# Calculated mean nearest-neighbour distance, band gap and density of crystals that contain iodine

Listed below are the mean nearest-neighbour distance, band gap and density of 9 crystals that contain iodine, as calculated with r2SCAN using the unnamed plane-wave code. The column for the mean atomic mass contains no calculated results, since this quantity is determined by the formula.

| crystal | mean atomic mass (u) | mean nearest-neighbour distance (Å) | band gap (eV) | density (g/cm³) |
|---|---|---|---|---|
| MgHf4ZnI2N6 (I4/mmm) | 81.5 | 2.28 | 0.00 | 9.04 |
| K2Na2IClO (I4mm) | 43.2 | 2.51 | 1.86 | 2.52 |
| CuI (wurtzite) | 95.2 | 2.60 | 1.72 | 5.79 |
| ScGeSe2I (I-4m2) | 80.5 | 2.69 | 1.10 | 4.40 |
| CuAg3I4 (P-43m) | 111.8 | 2.71 | 1.55 | 5.57 |
| NaCuAg2I4 (P-42m) | 101.2 | 2.73 | 1.84 | 4.80 |
| Cs2SnI6 (Fm-3m) | 127.3 | 3.17 | 0.46 | 4.59 |
| Cs2LiLaI6 (Fm-3m) | 117.3 | 3.27 | 3.47 | 4.24 |
| CsKICl (P4/mmm) | 83.6 | 3.47 | 4.53 | 2.93 |

In general, a higher density is accompanied by a smaller band gap. Counter to this tendency, the band gap of CuI (1.72 eV) is larger than that of Cs2SnI6 (0.46 eV), even though the density of CuI is higher (5.79 g/cm³ vs 4.59 g/cm³). Of the crystals listed, CsKICl has the largest band gap (4.53 eV) and MgHf4ZnI2N6 the smallest band gap (0.00 eV).